### Densities of crystals that contain potassium

For 11 crystals that contain potassium, we collect here the densities as obtained from PBE calculations carried out in VASP. The mean atomic mass listed in the table follows from the formula alone and was not computed.

```
crystal  structure  density (g/cm³)  mean atomic mass (u)
KSiH        P4/nmm             1.73                    23
KRe3        P4/mmm            11.77                   149
K4PbS3      P4/mmm             2.66                    57
KCd      CsCl type             3.09                    76
KMgF3     P6_3/mmc             2.53                    24
K3TbTe2     P6/mmm             3.97                    89
KTaP2        P-3m1             5.33                    70
KMgF3       C222_1             3.03                    24
KGe2        P4/nmm             3.65                    61
K3OsAs        P4mm             2.46                    76
KF              Cm             2.42                    29
```

A higher mean atomic mass generally goes along with a higher density in this set. An example of an exception is provided by K3OsAs and KMgF3 (C222_1). The mean atomic mass is higher for K3OsAs (76 u) than for KMgF3 (C222_1) (24 u), but the density is lower for K3OsAs, at 2.46 g/cm³ against 3.03 g/cm³. Although the atoms of K3OsAs are heavier, it is the less dense of the two because they take up more room, with a volume per atom of 51.68 Å³ against 13.20 Å³ for KMgF3 (C222_1). Since density is the mean atomic mass divided by the volume per atom, this larger volume accounts for the result. The density ranges from 1.73 g/cm³ for KSiH to 11.77 g/cm³ for KRe3.